# Computed maximum zone-centre phonon frequency without LO shift and longitudinal speed of sound for crystals of space group Cm that contain nitrogen

The entries in the table are the maximum zone-centre phonon frequency without LO shift and longitudinal speed of sound of 14 crystals of space group Cm that contain nitrogen, computed with MACE-MPA-0 in MACE 0.3.16. The mean atomic mass in the table is not a result of the calculations but follows directly from the chemical formula.

```
crystal     max. phonon at Γ, no LO shift (cm⁻¹)  mean atomic mass (u)  longitudinal speed of sound (km/s)
Ta5WN3                                       543                   126                               5.338
HfTaNb5N7                                    587                    66                               6.479
ZrTaNb2N4                                    497                    64                               7.421
YSc2In3N6                                    553                    51                               6.547
HfSiN2O                                      876                    50                               5.473
TiNbMo2N4                                    546                    49                               7.198
Al2GaIn3N6                                   698                    46                               6.278
Y3Sc2AlN6                                    613                    39                               7.574
Al2Ga3InN6                                   730                    38                               7.399
ZrSiN2O                                      814                    33                               6.493
Al6SbN5                                      740                    29                               6.744
Sc2AlN3                                      644                    26                               8.008
TiSiN2O                                      915                    24                               7.563
Al4PN3                                       639                    23                               9.107
```

The highest longitudinal speed of sound in the table belongs to Al4PN3 (9.107 km/s), the lowest to Ta5WN3 (5.338 km/s). If the crystals are compared in pairs, the one with the higher longitudinal speed of sound mostly has the lower mean atomic mass.

An exception is found in ZrTaNb2N4 and ZrSiN2O, where the crystal with the higher longitudinal speed of sound, ZrTaNb2N4 (7.421 km/s against 6.493 km/s), has the higher mean atomic mass, 64 u against 33 u. Among the entries, 6 crystals contain aluminium. Their longitudinal speed of sound averages 7.518 km/s, while the others average 6.564 km/s. The series TiSiN2O 7.563 km/s, ZrSiN2O 6.493 km/s, HfSiN2O 5.473 km/s replaces a single element by the next one down its group, and each step lowers the longitudinal speed of sound. Whether each of these crystals can be made is a question these calculations do not answer, and some of them exist only on paper.